Films with (100) faces: mean nearest-neighbour distance and work function

The table below lists the mean nearest-neighbour distance and work function of 18 films with (100) faces, all calculated with LDA in GPAW 26.7.0.

| crystal | crystal structure | film | mean nearest-neighbour distance (Å) | work function (eV) |
|---|---|---|---|---|
| VO2(100) | P4_2/mnm | 11.3 Å | 1.82 | 6.0 |
| PdSe2(100) | Pa-3 | 6.2 Å | 2.45 | 5.2 |
| NiAs2(100) | Pnnm | 4.7 Å | 2.22 | 5.1 |
| PtGe(100) | Pnma | 8.6 Å | 2.45 | 5.1 |
| TiNbO4(100) | Cmmm | 13.1 Å | 1.89 | 5.0 |
| NiGe(100) | Pnma | 7.9 Å | 2.32 | 4.9 |
| ZrSiS(100) | P4/nmm | 5.3 Å | 2.52 | 4.6 |
| NbMoAs2(100) | Imm2 | 6.7 Å | 2.50 | 4.6 |
| Al4CuPt(100) | I422 | 6.0 Å | 2.47 | 4.5 |
| Ga3Ru(100) | P4_2/mnm | 6.4 Å | 2.41 | 4.4 |
| Al4CuRh(100) | I422 | 8.9 Å | 2.45 | 4.4 |
| Al5In2(100) | C2/m | 13.4 Å | 2.79 | 4.3 |
| TaNb2W3(100) | – | 10 Å, Ta at the surface | 2.67 | 4.3 |
| NbW(100) | – | 10 Å, Nb at the surface | 2.67 | 4.2 |
| Na2AlTlSi2(100) | – | 8 Å, Tl at the surface | 2.70 | 3.9 |
| Na2AlSi2Sn(100) | – | 8 Å, Sn at the surface | 2.69 | 3.8 |
| Rb2PdTe2(100) | Immm | 8.0 Å | 2.87 | 3.1 |
| HfSi(100) | Pnma | 10.2 Å | 2.52 | 3.1 |

The mean nearest-neighbour distance runs from 1.82 Å for VO2(100) up to 2.87 Å for Rb2PdTe2(100). As a rule, though with exceptions, the mean nearest-neighbour distance is smaller where the work function is larger. Compare Al5In2(100) and HfSi(100): Al5In2(100) has a work function of 4.3 eV and HfSi(100) one of 3.1 eV, so Al5In2(100) has the larger work function. Its mean nearest-neighbour distance is larger, though: 2.79 Å for Al5In2(100), 2.52 Å for HfSi(100). PdSe2(100) and TiNbO4(100) are another exception: PdSe2(100) has the larger work function (5.2 eV against 5.0 eV), yet its mean nearest-neighbour distance is larger (2.45 Å against 1.89 Å).